Films with (110) faces and their band gap, electron affinity and ionisation energy

I ran PBE+D3 calculations in SIESTA 5.4.2 for 10 films with (110) faces. The table gives their band gap, electron affinity and ionisation energy. The structures were not relaxed with the method used here. That step was done with PBEsol.

```
crystal         crystal structure    film  band gap (eV)  electron affinity (eV)  ionisation energy (eV)
AlAs(110)             zinc blende  14.1 Å           0.84                    4.39                   5.225
SiO2(110)                  rutile   8.9 Å           3.36                    4.37                   7.724
AlSb(110)             zinc blende  13.1 Å           0.64                    4.02                   4.662
Ag3IBr2(110)               I4/mmm   5.8 Å           1.71                    3.77                   5.478
Cs2InAgF6(110)              Fm-3m   6.4 Å           2.71                    3.36                   6.069
MgZnO2(110)                P4/mmm   4.2 Å           1.55                    3.00                   4.554
Rb2Se3(110)                Cmc2_1  18.7 Å           0.84                    2.77                   3.615
LuPO4(110)               I4_1/amd   7.2 Å           4.56                    2.71                   7.267
NaAgO(110)                 I4/mmm   6.6 Å           1.64                    2.17                   3.810
CsSrCl3(110)                 Cmcm   8.3 Å           5.10                    1.54                   6.642
```

The band gap ranges from 0.64 eV for AlSb(110) to 5.10 eV for CsSrCl3(110). Crystals with a larger band gap mostly have a higher ionisation energy as well. It is a tendency, not a strict rule. Compare NaAgO(110) with AlAs(110). NaAgO(110) has the larger band gap of the two, 1.64 eV against 0.84 eV. Its ionisation energy is still lower, 3.810 eV against 5.225 eV. CsSrCl3(110) and SiO2(110) also go against the tendency. With 5.10 eV against 3.36 eV, CsSrCl3(110) has the larger band gap. Its ionisation energy of 6.642 eV is still lower than the 7.724 eV of SiO2(110).